Results for films that contain oxygen: mean nearest-neighbour distance, minimum direct gap and ionisation energy

The table that follows gives calculated values of mean nearest-neighbour distance, minimum direct gap and ionisation energy for 11 films that contain oxygen. All calculations were run in Quantum ESPRESSO with LDA.

| crystal | crystal structure | film | mean nearest-neighbour distance (Å) | minimum direct gap (eV) | ionisation energy (eV) |
|---|---|---|---|---|---|
| ZrSO(001) | P2_13 | 11.3 Å | 2.1658 | 1.9 | 4.89 |
| LaTaO4(001) | P2_1/c | 3.8 Å | 1.9495 | 4.3 | 6.21 |
| Li3Zn2SbO6(010) | C2/m | 9.0 Å | 1.9800 | 2.6 | 6.05 |
| Li2HfO3(100) | C2/m | 14.0 Å | 1.9722 | 4.7 | 6.28 |
| TiO2(110) | P4_2/mnm | 9.7 Å | 1.8691 | 1.4 | 7.74 |
| Ga2O3(100) | C2/m | 5.9 Å | 1.8504 | 2.4 | 7.33 |
| ScAlO3(11-20) | R3c | 10.1 Å | 1.8837 | 3.9 | 6.95 |
| V2O5(010) | Pmmn | 11.6 Å | 1.6870 | 1.3 | 6.53 |
| CdSnO3(0001) | R-3 | 4.9 Å | 2.0621 | 2.0 | 6.43 |
| HfO2(100) | – | 9 Å, Hf at the surface | 2.0399 | 3.3 | 5.34 |
| GaInO3(10-10) | P6_3/mmc | 8.6 Å | 1.9473 | 1.4 | 6.42 |

Where the mean nearest-neighbour distance is larger, the ionisation energy is usually lower. Counter to this trend, the mean nearest-neighbour distance of CdSnO3(0001) (2.0621 Å) is larger than that of LaTaO4(001) (1.9495 Å), and yet the ionisation energy of CdSnO3(0001) (6.43 eV) is higher than that of LaTaO4(001) (6.21 eV). Of the crystals listed, ZrSO(001) has the largest mean nearest-neighbour distance, at 2.1658 Å, and V2O5(010) the smallest, at 1.6870 Å.